**Computed band gaps for crystals that contain oxygen**

Below are the band gaps of 8 crystals that contain oxygen, obtained from AM05 calculations in VASP. The crystal structures had been relaxed beforehand with PBE. The mean atomic mass requires no calculation, since the formula alone fixes it.

```
crystal                    mean atomic mass (u)  band gap (eV)
Ba2TiMnO6 (P4/mmm)                        47.35          0.000
InCuO (P-42m)                             64.79          0.000
YCd4PO4 (P4/mmm)                          63.35          0.000
BaSnO3 (cubic perovskite)                 60.81          0.406
VGe2SbO6 (Amm2)                           41.40          1.555
Ba4Zr5SnO15 (Cmmm)                        54.57          3.050
ZrO2 (P4_2/nmc)                           41.07          3.966
LaSc2GaO6 (R3)                            39.45          4.263
```

Ordered by mean atomic mass, the crystals fall roughly into the reverse order of band gap. The trend does not hold for BaSnO3 relative to Ba2TiMnO6. The mean atomic mass is higher for BaSnO3 (60.81 u) than for Ba2TiMnO6 (47.35 u), while the band gap is larger for BaSnO3 (0.406 eV) than for Ba2TiMnO6 (0.000 eV). The mean atomic mass is 41.40 u for VGe2SbO6 and 41.07 u for ZrO2, nearly equal, whereas the band gap is clearly different at 1.555 eV and 3.966 eV respectively.